This section reports the density of states near the Fermi level and substitution energy of 10 cadmium-doped crystals. The values were calculated with VASP, using PBE.

```
crystal   crystal structure                                                              defect  DOS within 0.4 eV of the Fermi level (states/eV per atom)  substitution energy (eV)
Pt                      fcc                                          Cd-doped, cell of 27 atoms                                                      1.364                      −0.7
AlIr                   P3m1  Cd-doped, −3% biaxial strain in the (0001) plane, cell of 32 atoms                                                      0.554                       2.3
Mg5Al3                 Amm2                                          Cd-doped, cell of 64 atoms                                                      0.427                      −0.2
Al4CuPt                I422                                          Cd-doped, cell of 24 atoms                                                      0.373                       0.8
AlCu3                P4/mmm                                          Cd-doped, cell of 32 atoms                                                      0.295                       1.0
Al13Os4                C2/m                                          Cd-doped, cell of 34 atoms                                                      0.295                       1.7
Ag                 P6_3/mmc                                          Cd-doped, cell of 36 atoms                                                      0.268                      −0.3
NaAu2           cubic Laves                                          Cd-doped, cell of 24 atoms                                                      0.259                       0.7
MgB2                 P6/mmm                                          Cd-doped, cell of 24 atoms                                                      0.219                       2.1
SrAl2Si2              P-3m1                                          Cd-doped, cell of 30 atoms                                                      0.177                       0.7
```

Within this set, the substitution energy cannot be inferred from the density of states near the Fermi level in any clear way. Of the crystals listed, Cd-doped Pt has the highest density of states near the Fermi level, 1.364 states/eV per atom, and Cd-doped SrAl2Si2 has the lowest density of states near the Fermi level, 0.177 states/eV per atom.

Only neutral defects are treated, and atoms added or removed are exchanged with the pure elements.